We calculate the mean nearest-neighbour distance and net spin moment per atom of 8 films that contain nickel with PBE, using the unnamed code, and collect the results in the table below.

```
crystal,crystal structure,film,mean nearest-neighbour distance (Å),net moment per atom (μB)
Ni2O3(0001),R-3c,6.6 Å,1.86,0.40
Ni4Pd(10-11),R-3m,6.7 Å,2.43,0.63
MnAl2Ni(110),P4/mmm,7.9 Å,2.48,0.68
HfFe2Ni2As2(001),–,"8 Å, Fe at the surface",2.45,0.81
Cr2NiTe4(001),C2/m,11.9 Å,2.62,0.84
CoNi2Pd(010),C2/m,6.5 Å,2.43,0.94
FeNi3(100),I4/mmm,5.3 Å,2.46,1.26
Fe3Co2Ni(11-20),P-3m1,4.0 Å,2.38,2.15
```

Of all crystals in the table, Cr2NiTe4(001) has the largest mean nearest-neighbour distance (2.62 Å) and Ni2O3(0001) the smallest (1.86 Å). Across the table, mean nearest-neighbour distance and net spin moment per atom vary without a clear pattern between them.